For 18 films that contain cobalt, surface energy, work function and density of states near the Fermi level were calculated with PBEsol in VASP. The table sums up what came out.

| crystal | crystal structure | film | surface energy (J/m²) | work function (eV) | DOS within 0.2 eV of the Fermi level (states/eV per atom) |
|---|---|---|---|---|---|
| Zr2InCo2(100) | P4/mbm | 10.6 Å | 1.94 | 3.628 | 0.79 |
| Al4CoRh2Ru(110) | P4mm | 6.2 Å | 2.35 | 4.852 | 0.71 |
| CoSi2(111) | fluorite | 18.4 Å | 1.76 | 5.162 | 0.47 |
| TiCo3(111) | Cu3Au type | 10.2 Å | 2.63 | 4.936 | 1.19 |
| Mn2CoAu(110) | P4/mmm | 8.4 Å | 1.85 | 4.651 | 0.64 |
| CoNiB(010) | Ima2 | 4.9 Å | 3.20 | 4.418 | 1.04 |
| ZnCo2Ge(110) | Heusler | 4.0 Å | 1.73 | 4.803 | 1.49 |
| Co2P(001) | Pnma | 13.1 Å | 2.34 | 4.938 | 1.20 |
| Co2Ge(010) | Pnma | 5.7 Å | 2.15 | 4.800 | 1.26 |
| CoCu2(110) | C2/m | 7.1 Å | 2.24 | 4.310 | 0.95 |
| Mn2Co2SiGe(11-20) | P-6m2 | 4.0 Å | 2.11 | 4.696 | 0.97 |
| ThCo2As2(100) | P4/nmm | 8.3 Å | 1.46 | 4.062 | 0.73 |
| CoNiRu(010) | Pmm2 | 8.9 Å | 3.01 | 4.885 | 1.49 |
| CoB(010) | Cmcm | 10.7 Å | 2.90 | 5.168 | 0.53 |
| CoNiPt(110) | I4mm | 7.4 Å | 2.48 | 5.170 | 1.23 |
| BeCo(110) | CsCl type | 7.3 Å | 3.07 | 5.074 | 1.02 |
| CoRuSiGe(110) | P4mm | 4.4 Å | 1.49 | 4.917 | 1.15 |
| VCo2WSi2(010) | Pmc2_1 | 6.8 Å | 3.17 | 4.554 | 1.15 |

Of all the crystals listed, CoNiB(010) has the highest surface energy (3.20 J/m²) and ThCo2As2(100) the lowest (1.46 J/m²). There is no obvious pattern connecting surface energy with work function in the table. For surface energy, the mean is 2.90 J/m² across the 3 crystals that contain nickel and 2.21 J/m² across the others.